Table of shear modulus and mean nearest-neighbour distance: crystals of space group P4/m

For 13 crystals of space group P4/m, the shear modulus and mean nearest-neighbour distance below were computed with PET-OMat-S using UPET. The mean atomic mass is not a calculated result but follows from the formula.

| crystal | shear modulus (GPa) | mean atomic mass (u) | mean nearest-neighbour distance (Å) |
|---|---|---|---|
| Li2TaPO6 | 129.9 | 32.18 | 1.89 |
| Li2TaAsO6 | 111.4 | 36.57 | 1.97 |
| Li2TaSbO6 | 98.0 | 41.26 | 2.06 |
| Li2BiSbO6 | 57.8 | 44.06 | 2.09 |
| HfNb5B4 | 152.2 | 68.63 | 2.23 |
| Li4GaNi5 | 36.1 | 39.09 | 2.43 |
| MgTa11Si8 | 106.0 | 111.97 | 2.54 |
| Al5NiRh4 | 42.1 | 60.52 | 2.56 |
| GaNi5Hg4 | 26.2 | 116.55 | 2.59 |
| MgZr11Si8 | 82.8 | 62.62 | 2.64 |
| Ta2Ga3 | 60.2 | 114.21 | 2.67 |
| HfTi5Sn4 | 54.9 | 89.27 | 2.79 |
| BaSrCa8 | 6.6 | 54.56 | 3.92 |

- The highest shear modulus belongs to HfNb5B4 (152.2 GPa), the lowest to BaSrCa8 (6.6 GPa).
- The shear modulus mostly falls as the mean nearest-neighbour distance rises: a larger mean nearest-neighbour distance tends to come with a lower shear modulus.
- MgZr11Si8 goes against this: its mean nearest-neighbour distance is larger than that of Li4GaNi5 (2.64 Å against 2.43 Å), yet its shear modulus is higher (82.8 GPa against 36.1 GPa).
- MgTa11Si8 is another exception: its mean nearest-neighbour distance is larger than that of Li2BiSbO6 (2.54 Å against 2.09 Å), yet its shear modulus of 106.0 GPa is higher than the 57.8 GPa of Li2BiSbO6.
- For Li2TaPO6 129.9 GPa, Li2TaAsO6 111.4 GPa, Li2TaSbO6 98.0 GPa, where only one element changes down its group, the shear modulus declines at each step.